I calculated the substitution energy and density of states near the Fermi level of 9 lead-doped crystals with r2SCAN, using GPAW, and the table lists the results.

| crystal | crystal structure | defect | substitution energy (eV) | DOS within 0.4 eV of the Fermi level (states/eV per atom) |
|---|---|---|---|---|
| Ta2NbN3 | P-6 | Pb-doped, cell of 36 atoms | 8.1 | 0.172 |
| TiH2 | fluorite | Pb-doped, cell of 24 atoms | 4.9 | 0.449 |
| CaCuP | P6_3/mmc | Pb-doped, cell of 24 atoms | 2.8 | 0.260 |
| AlInSbP | P3m1 | Pb-doped, cell of 36 atoms | 1.4 | 0.128 |
| LuAl3 | P6_3/mmc | Pb-doped, cell of 24 atoms | 1.1 | 0.306 |
| PdSe2 | Pa-3 | Pb-doped, cell of 24 atoms | 0.5 | 0.536 |
| Rh2Bi | antifluorite | Pb-doped, cell of 24 atoms | 0.4 | 0.533 |
| CaAl2 | cubic Laves | Pb-doped, cell of 24 atoms | 0.2 | 0.443 |
| Zr2Ag | I4/mmm | Pb-doped, cell of 27 atoms | -0.2 | 0.699 |

The highest substitution energy in the table belongs to Pb-doped Ta2NbN3 (8.1 eV), the lowest to Pb-doped Zr2Ag (-0.2 eV). On the whole, the substitution energy is lower where the density of states near the Fermi level is higher. The tendency does not hold for Pb-doped TiH2 and Pb-doped AlInSbP: with 0.449 states/eV per atom the density of states near the Fermi level of Pb-doped TiH2 is higher than the 0.128 states/eV per atom of Pb-doped AlInSbP, while the substitution energy of Pb-doped TiH2, 4.9 eV, is higher than that of Pb-doped AlInSbP, 1.4 eV.